# Shear modulus, heat capacity at 300 K and product of resistivity and mean free path across crystals of space group Cmcm

Using VASP with PBEsol, the shear modulus, heat capacity at 300 K and product of resistivity and mean free path were calculated for 12 crystals of space group Cmcm, and the results are collected below.

| crystal | shear modulus (GPa) | isobaric heat capacity at 300 K (J/(K·mol of atoms)) | resistivity × mean free path (×10⁻¹⁶ Ω m²) |
|---|---|---|---|
| YSi | 68 | 23.3 | 17.04 |
| CrB | 235 | 17.3 | 6.54 |
| ZrNi | 35 | 24.5 | 14.19 |
| TiSi2 | 117 | 21.5 | 21.23 |
| SrSi | 33 | 24.0 | 34.11 |
| HfPt | 62 | 24.9 | 17.01 |
| BaSi | 19 | 24.1 | 48.72 |
| NiB | 117 | 18.9 | 10.84 |
| ZrPt | 59 | 24.7 | 18.42 |
| CaSn | 24 | 25.0 | 25.68 |
| TiAl2 | 65 | 23.0 | 13.70 |
| ZrSi2 | 103 | 22.2 | 24.90 |

The heat capacity at 300 K ranges from 17.3 J/(K·mol of atoms) for CrB to 25.0 J/(K·mol of atoms) for CaSn. As a rule, though not without exception, the crystals with a higher shear modulus show a lower heat capacity at 300 K. The tendency does not hold for HfPt compared with SrSi. Although the shear modulus of HfPt is higher, 62 GPa as opposed to 33 GPa, its heat capacity at 300 K of 24.9 J/(K·mol of atoms) is higher than the 24.0 J/(K·mol of atoms) of SrSi. A further exception concerns ZrPt and BaSi. ZrPt has the higher shear modulus (59 GPa against 19 GPa), yet its heat capacity at 300 K (24.7 J/(K·mol of atoms)) is higher than that of BaSi (24.1 J/(K·mol of atoms)).